Computed volume per atom and density across a set of crystals that contain tantalum

Using Quantum ESPRESSO 7.5, the volume per atom and density of the 10 crystals that contain tantalum collected in this table were computed with PBEsol.

<table>
<tr><th>crystal</th><th>structure</th><th>volume per atom (Å³)</th><th>density (g/cm³)</th></tr>
<tr><td>TaMo2B6</td><td>R-3m</td><td>8.78</td><td>9.2</td></tr>
<tr><td>HfTa3O8</td><td>R-3</td><td>10.79</td><td>10.9</td></tr>
<tr><td>HfTaMoC3</td><td>P-3m1</td><td>11.03</td><td>12.3</td></tr>
<tr><td>YTaGe2O8</td><td>I-4m2</td><td>11.79</td><td>6.4</td></tr>
<tr><td>Sr2ScTaO6</td><td>P4/mmm</td><td>13.15</td><td>6.3</td></tr>
<tr><td>TaCo</td><td>CsCl type</td><td>13.91</td><td>14.3</td></tr>
<tr><td>Ti3Ta2Ru5</td><td>P2/m</td><td>14.66</td><td>11.5</td></tr>
<tr><td>TaV</td><td>CsCl type</td><td>15.32</td><td>12.6</td></tr>
<tr><td>TaNb5P6</td><td>Amm2</td><td>15.55</td><td>7.4</td></tr>
<tr><td>TaNb5</td><td>F-43m</td><td>18.15</td><td>9.8</td></tr>
</table>

Across the table, the volume per atom ranges from 8.78 Å³ for TaMo2B6 to 18.15 Å³ for TaNb5. Within this set, the volume per atom does not follow the density in any obvious way. Since density is the mean atomic mass divided by the volume per atom, it can be read off directly from these two quantities. For masses in u and volumes in Å³, the quotient times 1.6605 is the density in g/cm³.